VASP was used to calculate the change in volume per atom, maximum gap near the Fermi level and maximum atomic spin moment of 10 point defects in crystals that contain oxygen with PBEsol, and the results were entered in the table.

```
crystal	crystal structure	defect	change in volume (%)	max. gap near the Fermi level (eV)	max. spin moment of an atom (μB)
TiMnO3	R3c	V-doped, cell of 40 atoms	-0.716	0.3	4.139
K2NiO2	I4/mmm	Ba-doped, −1% biaxial strain in the (001) plane, cell of 25 atoms	-0.071	0.6	1.141
MnNiO3	R-3	Si-doped, cell of 40 atoms	0.189	0.5	2.959
SrLi2Nb2O7	Cmcm	N-doped, cell of 24 atoms	0.812	0.6	0.416
HfTiO4	Pmc2_1	6.25% N	1.526	1.4	0.496
ScAlO3	R32	25% Mg	2.682	4.4	0.095
Mg2SiO4	spinel	Ga-doped, cell of 28 atoms	2.953	4.4	0.130
HfSiO4	I4_1/amd	25% Na	3.503	4.8	0.394
Y2TaNbO8	C2	6.25% P	6.404	1.3	0.308
LiVO3	R-3	12.5% Pb	6.968	1.1	0.555
```

The table showed a tendency for crystals of larger maximum gap near the Fermi level to have a smaller maximum atomic spin moment. An exception was HfSiO4 with 25% Na: its maximum gap near the Fermi level of 4.8 eV was larger than the 4.4 eV of ScAlO3 with 25% Mg, yet its maximum atomic spin moment, 0.394 μB, was larger than that of ScAlO3 with 25% Mg, 0.095 μB. No crystal in the table exceeded V-doped TiMnO3 in maximum atomic spin moment, which came to 4.139 μB, and none fell below ScAlO3 with 25% Mg, at 0.095 μB.